# Computed density of states near the Fermi level, mean nearest-neighbour distance and work function for films with (110) faces that contain platinum

The table lists density of states near the Fermi level, mean nearest-neighbour distance and work function for 8 films with (110) faces that contain platinum, all computed with PBEsol in GPAW 26.7.0.

```
crystal         crystal structure                     film  DOS within 0.2 eV of the Fermi level (states/eV per atom)  mean nearest-neighbour distance (Å)  work function (eV)
AuPt(110)                  P4/mmm                   11.9 Å                                                      0.917                                 2.78                5.60
PtRh(110)                  P4/mmm                    9.6 Å                                                      1.865                                 2.68                5.49
CoPt(110)                  P4/mmm                   11.3 Å                                                      1.347                                 2.56                5.21
CoPtSiGe(110)                P4mm                    9.3 Å                                                      0.670                                 2.36                5.01
Ga2Pt(110)           antifluorite                   10.5 Å                                                      0.396                                 2.54                4.60
Al2Pt(110)           antifluorite                    8.3 Å                                                      0.437                                 2.50                4.51
Zr5Pt2Ru3(110)                  –  11 Å, Pt at the surface                                                      0.448                                 2.77                3.94
NaInPtPb(110)               F-43m                    7.3 Å                                                      0.495                                 2.91                3.17
```

The density of states near the Fermi level ranges from 0.396 states/eV per atom for Ga2Pt(110) to 1.865 states/eV per atom for PtRh(110). A higher density of states near the Fermi level usually goes with a larger work function. An exception: NaInPtPb(110) has a higher density of states near the Fermi level than Ga2Pt(110) (0.495 states/eV per atom, 0.396 states/eV per atom), and still its work function is smaller (3.17 eV, 4.60 eV).